Calculated values of the band gap on the k-point mesh and volume per atom follow for 10 crystals of space group R-3. The method is PBE+U, and the program is VASP. Zero stands for any gap under 0.1 eV.

| crystal | gap on the k-point mesh (eV) | volume per atom (Å³) |
|---|---|---|
| BaNi2P2O8 | 4.48 | 12.3 |
| SrV2P2O8 | 3.34 | 12.2 |
| SrV2Mn2O8 | 2.70 | 13.2 |
| Ca6Cr3RhO12 | 1.91 | 12.1 |
| SrCr2Sb2O8 | 0.87 | 13.9 |
| MgCrB2O6 | 0.43 | 9.1 |
| NdEu2Pd2 | 0.00 | 29.0 |
| Cr3FeO7 | 0.00 | 11.7 |
| BaCo2Bi2O8 | 0.00 | 15.8 |
| BaV4Cu3O12 | 0.00 | 10.6 |

For these crystals, the volume per atom gives no clear indication of the band gap on the k-point mesh. The largest volume per atom belongs to NdEu2Pd2 (29.0 Å³), the smallest volume per atom to MgCrB2O6 (9.1 Å³).

Calculations of this kind do not show whether all of these crystals can be made. Some of them exist only on paper.